# Calculated minimum direct gaps of crystals that contain indium

Below are the minimum direct gaps of 14 crystals that contain indium. They were calculated, not measured. The method was HSE03, and the program was VASP. The crystal structures had been relaxed with r2SCAN before these calculations. The mean atomic mass is not a result of the calculations. It follows from the formula.

| crystal | structure | minimum direct gap (eV) | mean atomic mass (u) |
|---|---|---|---|
| Al7InN8 | P-3m1 | 5.047 | 26.0 |
| YSc2InO6 | R3 | 5.040 | 39.0 |
| Zn4AlInO7 | P6_3/mmc | 2.743 | 39.6 |
| NbInO4 | P2/c | 4.529 | 45.3 |
| GaInO3 | P6_3/mmc | 3.216 | 46.5 |
| Y2In3BN6 | Cm | 1.572 | 51.4 |
| In2CoAg3O6 | C2/m | 2.141 | 59.0 |
| CuInS2 | I-42d | 1.028 | 60.6 |
| InN | wurtzite | 0.505 | 64.4 |
| In2AsP | P-4m2 | 0.686 | 83.9 |
| In5As4P | Imm2 | 0.410 | 90.5 |
| InAgTeS | I2_12_12_1 | 0.954 | 95.6 |
| GaIn3Sb3P | Amm2 | 0.168 | 101.3 |
| Ga3InSb4 | P3m1 | 0.159 | 101.4 |

Where the mean atomic mass is higher, the minimum direct gap is mostly smaller. InAgTeS does not fit this pattern when set beside InN. Its mean atomic mass is higher, 95.6 u against 64.4 u. Its minimum direct gap is larger, 0.954 eV against 0.505 eV. The minimum direct gap ranges from 0.159 eV for Ga3InSb4 to 5.047 eV for Al7InN8.